The gap between filled and empty levels and outward shift of the neighbours of 7 point defects in crystals that contain niobium were calculated with PBE in VASP 6.6.1, and the results are collected in the following table.

| crystal | crystal structure | defect | gap between filled and empty levels (eV) | mean outward shift of neighbours (Å) |
|---|---|---|---|---|
| LiNbO3 | R3c | Li-on-Nb antisite, cell of 40 atoms | 0.00 | 0.15 |
| Li2NbBiO6 | R3 | Bi-on-Nb antisite, cell of 40 atoms | 1.52 | 0.13 |
| NbSbO5 | Cc | O vacancy (next to 1 Nb and 1 Sb), cell of 27 atoms | 1.57 | 0.07 |
| NbFeSb | half-Heusler | Sb-on-Nb antisite, cell of 24 atoms | 0.56 | 0.02 |
| KNbO3 | Amm2 | K vacancy, cell of 29 atoms | 0.00 | 0.02 |
| TaNbP2 | Imm2 | P vacancy (next to 2 Nb and 4 Ta), cell of 35 atoms | 0.00 | 0.01 |
| Li2TaNbO6 | Amm2 | Nb-on-Li antisite, cell of 30 atoms | 0.33 | -0.07 |

In this set of crystals, knowing the outward shift of the neighbours tells us little about the gap between filled and empty levels. The outward shift of the neighbours ranges from -0.07 Å for the Nb-on-Li antisite in Li2TaNbO6 up to 0.15 Å for the Li-on-Nb antisite in LiNbO3.